The formation energy, density, band gap and mean nearest-neighbour distance of 9 crystals of space group I-42m were calculated with PBE. The program was GPAW. The results are in the table.

```
crystal,formation energy (eV/atom),density (g/cm³),band gap (eV),mean nearest-neighbour distance (Å)
Ag3AsSe4,-0.07,5.51,0.0,2.51
ZrAu4S4,-0.33,7.93,0.0,2.53
LiMn2InTe4,-0.38,4.80,1.1,2.73
Rb3SbSe4,-0.78,2.96,1.4,2.86
Na3NbO8,-1.35,3.07,2.8,1.76
BaCaTa2O6,-2.78,7.80,0.0,2.18
CaZr2PbO6,-2.86,6.32,3.3,2.19
Ba4HCl4F3,-2.86,4.31,4.3,2.87
SrZr2PbO6,-2.88,6.69,3.4,2.21
```

Sort the crystals by formation energy. The band gap then mostly falls. So a higher formation energy tends to mean a smaller band gap. The trend fails for LiMn2InTe4 and BaCaTa2O6. Their formation energy values are -0.38 eV/atom and -2.78 eV/atom. Their band gap values are 1.1 eV and 0.0 eV. The band gap of LiMn2InTe4 is larger, although its formation energy is higher. 4 crystals in the table contain oxygen. Their mean formation energy is -2.47 eV/atom. The other crystals have a mean formation energy of -0.88 eV/atom. Of all the crystals, Ag3AsSe4 has the highest formation energy. It is -0.07 eV/atom. At the other end stands SrZr2PbO6, with -2.88 eV/atom. The volumes here come from PBE. They are usually slightly larger than measured, so the densities are slightly low.